# Refractive index and Debye temperature across crystals that contain zinc

Below are 10 crystals that contain zinc. The refractive index and Debye temperature in the table come from PBEsol calculations run in VASP 6.6.1.

| crystal | long-wavelength refractive index | elastic Debye temperature (K) |
|---|---|---|
| MgZn2Te3 (P3m1) | 2.80 | 205.43 |
| Ca2ZnO3 (P-3m1) | 2.08 | 478.77 |
| Zn6Se5S (P31m) | 2.65 | 280.29 |
| K6ZnCdH10 (I-42m) | 1.78 | 297.14 |
| Mg3ZnSe4 (P-43m) | 2.30 | 243.90 |
| Mg2ZnC3N6 (C2/m) | 1.96 | 457.04 |
| Mg2ZnAl3Sb3Te3 (Cm) | 3.05 | 234.33 |
| MgZnTe2O8 (P2) | 2.13 | 512.95 |
| HfZn2O4 (spinel) | 2.13 | 369.59 |
| MgZn3Ge2O8 (R-3m) | 2.07 | 560.16 |

MgZn2Te3 sits at the low end with a Debye temperature of 205.43 K, and MgZn3Ge2O8 at the high end with 560.16 K. There is a tendency for the Debye temperature to be lower where the refractive index is higher.

The trend breaks for MgZnTe2O8 and K6ZnCdH10. Although MgZnTe2O8 has the higher refractive index of the two (2.13 and 1.78), its Debye temperature is higher, at 512.95 K against 297.14 K. The 4 crystals that contain oxygen have a mean Debye temperature of 480.37 K, against 286.36 K for the rest.